# Values of ionisation energy, electron affinity and band gap for films that contain oxygen

The table below lists the ionisation energy, electron affinity and band gap of 18 films that contain oxygen, calculated with MS2 in VASP. For the relaxation of the structures, which was done first, r2SCAN was used.

| crystal | crystal structure | film | ionisation energy (eV) | electron affinity (eV) | band gap (eV) |
|---|---|---|---|---|---|
| HfSnO4(100) | Cmmm | 16.9 Å | 7.47 | 5.8 | 1.656 |
| SiGeO4(010) | Cmmm | 6.1 Å | 8.20 | 5.2 | 2.977 |
| Ca2PbO4(010) | Pbam | 14.6 Å | 5.00 | 3.2 | 1.760 |
| SiO2(100) | P4_12_12 | 5.0 Å | 8.75 | 2.4 | 6.299 |
| PbO2(100) | rutile | 12.5 Å | 7.71 | 7.4 | 0.285 |
| MnSeO3(100) | Pnma | 12.0 Å | 5.64 | 4.0 | 1.688 |
| ZrO2(100) | P4_2/mnm | 9.7 Å | 7.65 | 3.4 | 4.248 |
| HfO2(001) | Pbca | 15.1 Å | 7.32 | 3.8 | 3.548 |
| ZnWO4(010) | P2/c | 11.4 Å | 7.26 | 4.1 | 3.121 |
| MgO(10-10) | wurtzite | 8.6 Å | 5.50 | 2.4 | 3.099 |
| NaMoO3F(010) | P2_1/m | 7.4 Å | 8.31 | 4.9 | 3.412 |
| YAsO4(110) | I4_1/amd | 10.0 Å | 7.77 | 3.8 | 4.012 |
| NbBiO4(110) | Cmc2_1 | 7.6 Å | 6.85 | 4.2 | 2.630 |
| Al2O3(100) | C2/m | 5.8 Å | 7.12 | 2.4 | 4.764 |
| NaNO2(010) | Imm2 | 13.5 Å | 6.59 | 4.2 | 2.387 |
| Ta2O5(110) | C2/c | 9.1 Å | 6.71 | 3.5 | 3.213 |
| SnO2(0001) | P3_221 | 10.4 Å | 7.54 | 5.5 | 2.067 |
| Y2O3(0001) | P-3m1 | 11.6 Å | 6.42 | 2.0 | 4.398 |

Among these crystals, SiO2(100) shows the largest band gap (6.299 eV), while PbO2(100) shows the smallest (0.285 eV). Across the table, the electron affinity is usually smaller where the band gap is larger. Compared with Ca2PbO4(010), NaMoO3F(010) has a larger band gap (3.412 eV versus 1.760 eV) but a larger electron affinity (4.9 eV versus 3.2 eV), contrary to the general pattern.